## Crystals of space group R3m: transverse speed of sound, longitudinal speed of sound and mean nearest-neighbour distance

We calculated the transverse speed of sound, longitudinal speed of sound and mean nearest-neighbour distance of 9 crystals of space group R3m. The method was PET-MAD-S 1.6. The calculations ran in UPET. The mean atomic mass is not a result of the calculations. It follows from the formula.

| crystal | transverse speed of sound (km/s) | mean atomic mass (u) | longitudinal speed of sound (km/s) | mean nearest-neighbour distance (Å) |
|---|---|---|---|---|
| Hf4TiC2N3 | 3.7 | 82.79 | 6.07 | 2.2389 |
| Al2Ga2InP5 | 3.5 | 46.31 | 6.11 | 2.3790 |
| Ta2NbWC4 | 3.3 | 85.84 | 6.02 | 2.2084 |
| Si5Ge6Sn3 | 2.8 | 66.60 | 4.94 | 2.4572 |
| Mg4CdSe2S3 | 2.4 | 46.38 | 5.01 | 2.4911 |
| Si4Ge4PbC | 2.1 | 62.21 | 4.54 | 2.3004 |
| K4HgAsP | 1.6 | 66.13 | 3.00 | 2.9392 |
| CsKICl | 1.5 | 83.59 | 2.64 | 3.3793 |
| Tl3SbTe3 | 0.8 | 159.67 | 1.77 | 3.0522 |

The largest mean nearest-neighbour distance in the table belongs to CsKICl, at 3.3793 Å. The smallest belongs to Ta2NbWC4, at 2.2084 Å. Compare the mean nearest-neighbour distance with the transverse speed of sound. Where the mean nearest-neighbour distance is larger, the transverse speed of sound tends to be lower. Not every pair follows the trend. For Si5Ge6Sn3, the mean nearest-neighbour distance is 2.4572 Å and the transverse speed of sound is 2.8 km/s. For Si4Ge4PbC, they are 2.3004 Å and 2.1 km/s. So Si5Ge6Sn3 has the larger mean nearest-neighbour distance but the higher transverse speed of sound.